Calculated density of states near the Fermi level and work function of films with (110) faces

This section reports density of states near the Fermi level and work function of 15 films with (110) faces, computed with r2SCAN in VASP 6.6.1. Structures were taken from a prior relaxation with PBE.

```
crystal        crystal structure    film  DOS within 0.2 eV of the Fermi level (states/eV per atom)  work function (eV)
LuAu(110)              CsCl type  20.0 Å                                                      0.544               3.661
NiCu5(110)                  C2/m   9.8 Å                                                      0.357               4.487
Li2GaPTe(110)             P4/mmm  10.2 Å                                                      0.224               4.725
TiTaRe2(110)             Heusler   6.7 Å                                                      1.048               4.802
AgPb(110)              CsCl type  10.3 Å                                                      0.508               4.053
MgCd(110)                   Pmma   6.9 Å                                                      0.384               3.944
FeN(110)             zinc blende   7.5 Å                                                      0.517               5.114
Fe3Ni2(110)               I4/mmm   7.1 Å                                                      0.986               4.476
ScRu(110)              CsCl type  18.2 Å                                                      0.843               4.091
TiBeCo2(110)             Heusler   7.9 Å                                                      0.631               4.470
NiSi2(110)              fluorite   3.8 Å                                                      0.291               4.521
TiSiGe(110)                 F222   4.3 Å                                                      0.380               3.860
PdBi2(110)                  C2/m   8.2 Å                                                      0.440               4.226
Fe3Co2Pt(110)             P4/mmm   5.9 Å                                                      0.599               4.896
Mg2ZnPd(110)             Heusler   9.1 Å                                                      0.476               3.883
```

In these data the density of states near the Fermi level is not a useful indicator of the work function. The 3 crystals that contain iron have a mean work function of 4.829 eV. For the others the mean is 4.227 eV. A similar density of states near the Fermi level does not imply a similar work function: AgPb(110) and FeN(110) have densities of states near the Fermi level of 0.508 states/eV per atom and 0.517 states/eV per atom, but work functions of 4.053 eV and 5.114 eV. In this table the work function is largest for FeN(110) and smallest for LuAu(110), with values of 5.114 eV and 3.661 eV.